The maximum shift of a host atom and outward shift of the neighbours of point defects in crystals that contain yttrium from calculation

Calculations with PBEsol in Quantum ESPRESSO gave the maximum shift of a host atom and outward shift of the neighbours for 11 point defects in crystals that contain yttrium, which are tabulated below.

```
crystal      crystal structure                                              defect  max. shift of a host atom (Å)  mean outward shift of neighbours (Å)
YScInN3                   Imm2                  Sc-on-Y antisite, cell of 30 atoms                            0.1                                 -0.07
Y2PCl3                  P4/mmm          Cl vacancy (4-fold site), cell of 23 atoms                            0.1                                  0.02
Y3ScIn2N6                 Pmmm  N vacancy (next to 4 In and 2 Y), cell of 23 atoms                            0.1                                  0.03
YScAl2In2N6               P3m1           N vacancy (site 2 of 6), cell of 35 atoms                            0.2                                  0.08
Y2Sc2InN5                  R3m    Sc-on-Y antisite (site 1 of 2), cell of 30 atoms                            0.1                                 -0.07
Y3Sc5N8                   Pmm2    Sc-on-Y antisite (site 1 of 2), cell of 32 atoms                            0.1                                 -0.07
YNbO4                     C2/c                  Y-on-Nb antisite, cell of 24 atoms                            0.4                                  0.27
LaYB4C4                   P4/m                         Y vacancy, cell of 39 atoms                            0.1                                  0.02
Y2O3                     P-3m1           O vacancy (4-fold site), cell of 29 atoms                            0.1                                  0.01
Y3Pd4                      R-3    Y-on-Pd antisite (site 2 of 3), cell of 28 atoms                            0.4                                  0.27
Y2PF3                     Cmmm                         P vacancy, cell of 23 atoms                            0.2                                  0.06
```

The data showed a general tendency for the outward shift of the neighbours to be larger where the maximum shift of a host atom was larger. For the 5 crystals that contain scandium, the mean outward shift of the neighbours came to -0.02 Å. For the remaining crystals it came to 0.11 Å.